### Data on elastic constant C11, density and volume per atom for crystals of three elements

Calculations with SevenNet-0+D3(BJ) in SevenNet 0.13.0 give the elastic constant C11, density and volume per atom of 16 crystals of three elements, collected in the table. The column of mean atomic mass is derived from the formula alone.

```
crystal         structure  C11 (GPa)  mean atomic mass (u)  density (g/cm³)  volume per atom (Å³)
LiTaO2           P6_3/mmc      317.3                 54.97             9.66                  9.45
In2TeSe             P-3m1       51.0                109.05             5.56                 32.56
HfCdO3                R3c      292.3                 67.78             8.75                 12.87
Ca2HN               P-3m1      118.7                 23.79             2.49                 15.89
YAlO3    cubic perovskite      369.1                 32.78             5.41                 10.06
Sc3BiO6                R3      251.1                 43.98             5.78                 12.63
MgSn5O6              P4mm       83.0                 59.49             5.65                 17.48
BaLiH3   cubic perovskite       81.9                 29.46             3.98                 12.30
BaHfS3   cubic perovskite      148.4                 82.40             5.59                 24.48
GaIn4P5               R3m      101.0                 68.39             4.65                 24.41
ScNbAs2             P-6m2      132.8                 71.93             6.43                 18.57
HfSi5N8             F-43m      405.4                 30.78             5.58                  9.16
AlIn4P5               R3m      106.4                 64.11             4.37                 24.37
Al2BiAs             P-4m2       84.4                 84.47             5.25                 26.74
NaTaS3                R3c       68.2                 60.02             4.72                 21.12
Ti5SiN8             F-43m      340.7                 27.11             4.38                 10.28
```

Crystals with a higher elastic constant C11 tend to have a smaller volume per atom. BaHfS3 departs from this trend: its elastic constant C11 of 148.4 GPa exceeds the 81.9 GPa of BaLiH3, yet its volume per atom of 24.48 Å³ is larger than the 12.30 Å³ of BaLiH3. Among these crystals, the elastic constant C11 of HfSi5N8 is highest, at 405.4 GPa. That of In2TeSe is lowest, at 51.0 GPa.